Volume per atom and density for a set of crystals that contain indium

Set out below are the volume per atom and density of 12 crystals that contain indium. Every value was calculated with VASP, using PBEsol.

\begin{tabular}{lrrr}
\hline
crystal & structure & volume per atom (Å³) & density (g/cm³) \\
\hline
YSc3AlInN6 & Cm & 11.559 & 5.382 \\
InCoAgPd3 & P3m1 & 15.202 & 10.939 \\
Li4In2CoAg & R3m & 15.553 & 5.661 \\
InAg3Au3Sn & P-6m2 & 18.083 & 13.178 \\
In2AsN & Pmc2\_1 & 21.046 & 6.284 \\
GaIn5P6 & P31m & 24.412 & 4.703 \\
AlIn3Sb2PN & Pmm2 & 24.579 & 5.573 \\
In2CdSnAs4 & I-42m & 28.139 & 5.609 \\
NaLiIn2Te4 & I422 & 29.076 & 5.497 \\
Ga3In2Sb4As & Cm & 29.602 & 5.614 \\
In4Sb3As & R3m & 33.031 & 5.652 \\
GaIn3Sb4 & Amm2 & 33.116 & 5.649 \\
\hline
\end{tabular}

At 33.116 Å³, the volume per atom of GaIn3Sb4 is the largest in the table, whereas that of YSc3AlInN6, at 11.559 Å³, is the smallest. One looks in vain here for a systematic link between the density and the volume per atom. The density of a crystal is its mean atomic mass divided by its volume per atom. With the mass in u and the volume in Å³, the quotient is multiplied by 1.6605 to give g/cm³. A mean volume per atom of 16.279 Å³ is found for the 3 crystals that contain silver, and one of 26.062 Å³ for the remaining crystals.